The table lists the change in volume per atom, substitution energy, density of states near the Fermi level and distance to the site's neighbours of 14 gallium-doped crystals, calculated with PBE in the unnamed plane-wave code.

```
crystal,crystal structure,defect,change in volume (%),substitution energy (eV),DOS within 0.4 eV of the Fermi level (states/eV per atom),mean distance to neighbours (Å)
Si8GeC7,Pm,"Ga-doped, cell of 32 atoms",0.970,-0.23,0.015,2.07
WSiC2,P3m1,"Ga-doped, cell of 48 atoms",0.886,1.08,0.350,2.05
TaSiC2,P3m1,"Ga-doped, cell of 48 atoms",0.750,1.44,0.227,2.06
W3MoSi8,C2/m,"Ga-doped, cell of 36 atoms",0.492,0.58,0.163,2.66
Y2AlSi2,Immm,"Ga-doped, cell of 35 atoms",0.473,0.47,0.469,2.57
Ta2SiGe,Imm2,"Ga-doped, cell of 32 atoms",0.150,0.32,0.398,2.88
CrAl10W,P312,"Ga-doped, cell of 36 atoms",0.129,0.41,0.253,2.80
WMoSi2Ge2,Cmmm,"Ga-doped, cell of 36 atoms",-0.027,-0.16,0.213,2.69
TiTaAl4,Amm2,"Ga-doped, cell of 36 atoms",-0.062,0.14,0.442,2.86
Ti2Ta2Si3Ge,Pm,"Ga-doped, cell of 32 atoms",-0.100,0.00,0.610,2.74
CuAg11Sn4,Fmm2,"Ga-doped, cell of 32 atoms",-1.185,0.03,0.282,2.94
In3Ni2,P-3m1,"Ga-doped, cell of 30 atoms",-1.270,-0.35,0.356,2.53
GeSn2C,Cm,"Ga-doped, cell of 36 atoms",-1.628,-0.64,0.121,2.04
Si3Ge3Sn2C2,Cm,"Ga-doped, cell of 30 atoms",-1.997,-0.70,0.114,2.09
```

The change in volume per atom follows the substitution energy in most cases: a higher substitution energy, a larger change in volume per atom. Compare Ga-doped CrAl10W and Ga-doped Si8GeC7: substitution energy 0.41 eV and −0.23 eV, change in volume per atom 0.129 % and 0.970 %. Despite the higher substitution energy, Ga-doped CrAl10W has the smaller change in volume per atom.

The energies refer to neutral defects and to atoms taken from or given to the pure elements.